For 12 crystals that contain iron, the table gives the maximum atomic spin moment, Fermi velocity and formation energy as calculated with PBEsol. The calculations were run in GPAW 26.7.0.

<table>
<tr><th>crystal</th><th>structure</th><th>max. spin moment of an atom (μB)</th><th>mean Fermi velocity (×10⁵ m/s)</th><th>formation energy (eV/atom)</th></tr>
<tr><td>Fe2AsCl</td><td>P-6m2</td><td>1.9</td><td>1.95</td><td>0.0588</td></tr>
<tr><td>Zn2CrFe</td><td>P4/mmm</td><td>2.6</td><td>2.33</td><td>0.2337</td></tr>
<tr><td>FeGe</td><td>P6_3/mmc</td><td>1.9</td><td>2.70</td><td>0.3927</td></tr>
<tr><td>FePd</td><td>CsCl type</td><td>3.0</td><td>2.77</td><td>0.1030</td></tr>
<tr><td>Fe2CoRh</td><td>P4/mmm</td><td>2.9</td><td>2.94</td><td>-0.0018</td></tr>
<tr><td>FeCo2Pt</td><td>P2/m</td><td>2.7</td><td>2.98</td><td>-0.0307</td></tr>
<tr><td>MnFe</td><td>CsCl type</td><td>1.7</td><td>3.23</td><td>0.0904</td></tr>
<tr><td>Nb2FeRu</td><td>P4/mmm</td><td>1.5</td><td>3.29</td><td>-0.1501</td></tr>
<tr><td>NbFe3</td><td>Fm-3m</td><td>2.5</td><td>3.36</td><td>-0.0837</td></tr>
<tr><td>LiFePt2</td><td>P4/mmm</td><td>3.1</td><td>3.61</td><td>-0.2833</td></tr>
<tr><td>FeCo</td><td>P4/nmm</td><td>2.4</td><td>3.72</td><td>0.0528</td></tr>
<tr><td>AlFeCo2</td><td>Heusler</td><td>2.7</td><td>5.97</td><td>-0.3473</td></tr>
</table>

The highest formation energy in the table belongs to FeGe (0.3927 eV/atom), and the lowest to AlFeCo2 (-0.3473 eV/atom). As a general tendency, the formation energy and the Fermi velocity move in opposite directions: crystals whose formation energy is higher usually have a lower Fermi velocity. This does not hold for FeCo and Nb2FeRu. Although FeCo has the higher formation energy of the two (0.0528 eV/atom against -0.1501 eV/atom), its Fermi velocity is higher, at 3.72 ×10⁵ m/s against 3.29 ×10⁵ m/s.